We calculate the band gap and effective hole mass of 7 crystals that contain tin with PBE, using GPAW 26.7.0, and collect the results below. We relax all structures with PBE+D3(BJ) before these calculations. The mean atomic mass does not come from the calculations. It follows directly from the formula.

```
crystal          band gap (eV)  hole mass (mₑ)  mean atomic mass (u)
ZnSnSe2 (R3m)            0.449            0.27                    86
Sn4Se5S3 (Cm)            0.653            0.77                    80
PtSnS4 (P2/m)            0.686            0.50                    74
PtSnS4 (P-3m1)           0.582            1.39                    74
PtSnS4 (P3m1)            0.707            1.10                    74
Sn3SeS5 (R3)             1.048            0.75                    66
ZrHfSnS6 (P3m1)          0.735            0.70                    65
```

At 1.048 eV, the band gap of Sn3SeS5 is the largest in the set. ZnSnSe2 has the smallest, 0.449 eV. Crystals with a larger band gap mostly have a lower mean atomic mass. Sn4Se5S3 and PtSnS4 (P-3m1) go the other way. Sn4Se5S3 has the larger band gap, 0.653 eV against 0.582 eV, and still its mean atomic mass is higher, 80 u against 74 u.

Measured band gaps are usually larger than those that PBE gives.